**Table of band gap and effective electron mass, crystals that contain aluminium**

The table gives band gap and effective electron mass of 19 crystals that contain aluminium. These are calculated values, obtained with WC in SIESTA. Structures were not relaxed in these runs. They had been relaxed earlier with PBE.

```
crystal              band gap (eV)  electron mass (mₑ)
Zn3AlGa2Tl3O12 (Cm)            0.5               0.136
Zn3Al2GaTl3O12 (Cm)            0.6               0.165
Al2GaSbN2 (P2_1)               0.7               0.265
Cr3AlCd2S8 (R-3m)              0.7               0.302
Al2BAsN4 (Pm)                  1.3               0.949
AlIn3O6 (R3)                   1.4               0.182
Al2Ga2Se3S3 (P1)               1.6               0.226
AlGaIn2O6 (R3)                 1.7               0.200
Al2GaAsN2 (P2_1)               2.0               0.177
AlInO3 (R3c)                   2.2               0.270
LaAl2BiO6 (R32)                2.5               0.317
LaY2Al3O9 (P-3m1)              2.9               0.486
ScAl2InO6 (R3)                 3.3               0.397
LuScAl2O6 (P-3m1)              3.7               0.395
LaScAl2O6 (R32)                3.7               2.165
MgZnAl4O8 (F-43m)              4.3               0.348
ScAl2GaO6 (R3)                 4.3               0.429
Sc2AlGaO6 (R3)                 4.4               0.592
LaLuAl2O6 (R32)                4.8               1.638
```

Crystals with a larger effective electron mass mostly have a larger band gap as well. Al2BAsN4 and LaAl2BiO6 go against this. Al2BAsN4 has the larger effective electron mass (0.949 mₑ against 0.317 mₑ), yet its band gap is smaller: 1.3 eV against 2.5 eV. The 4 crystals that contain lanthanum have a mean effective electron mass of 1.151 mₑ. The others average 0.336 mₑ.

WC usually gives band gaps below the measured values.